# Crystals that contain aluminium compared by minimum direct gap, volume per atom and density

Using VASP and the PBEsol method, we computed the minimum direct gap, volume per atom and density for 11 crystals that contain aluminium, and the table gathers them in one place. Only the mean atomic mass does not come from the calculations, since it is determined by the formula.

```
crystal	mean atomic mass (u)	minimum direct gap (eV)	volume per atom (Å³)	density (g/cm³)
ScAl7N8 (Cm)	22	3.93	10.9	3.300
Al4As3P (P3m1)	45	1.72	22.3	3.388
Li2AlGaO4 (P-3m1)	22	3.24	10.3	3.516
Al7SbAs6 (I-4m2)	54	1.05	23.8	3.792
Sc3AlO6 (R32)	26	4.25	10.8	3.968
GaAl3N4 (Pm)	26	3.45	10.7	4.014
Y2ScAlN4 (P-42m)	38	0.85	14.9	4.269
AlI3O9 (P6_3)	42	3.18	13.6	5.173
AlGaO3 (R-3c)	29	2.99	9.2	5.208
AlAgSe2 (P6_3/mmc)	73	1.04	22.8	5.334
LaAlO3 (cubic perovskite)	43	3.52	10.7	6.622
```

Of all the crystals in the table, Al7SbAs6 has the largest volume per atom, at 23.8 Å³, and AlGaO3 has the smallest, at 9.2 Å³. Crystals with a larger volume per atom tend to have a higher mean atomic mass as well. The tendency does not hold everywhere. Compared with AlGaO3, ScAl7N8 has a larger volume per atom (10.9 Å³ against 9.2 Å³) but a lower mean atomic mass (22 u against 29 u). The tendency does not hold for Y2ScAlN4 and LaAlO3 either. Here Y2ScAlN4 is the crystal with the larger volume per atom, 14.9 Å³ as opposed to 10.7 Å³, while its mean atomic mass (38 u) is lower than that of LaAlO3 (43 u). The 5 crystals that contain oxygen have a mean volume per atom of 10.9 Å³, while the rest average 17.6 Å³. Although ScAl7N8 and LaAlO3 share almost the same volume per atom, 10.9 Å³ and 10.7 Å³, the mean atomic mass of ScAl7N8 is 22 u and that of LaAlO3 is 43 u.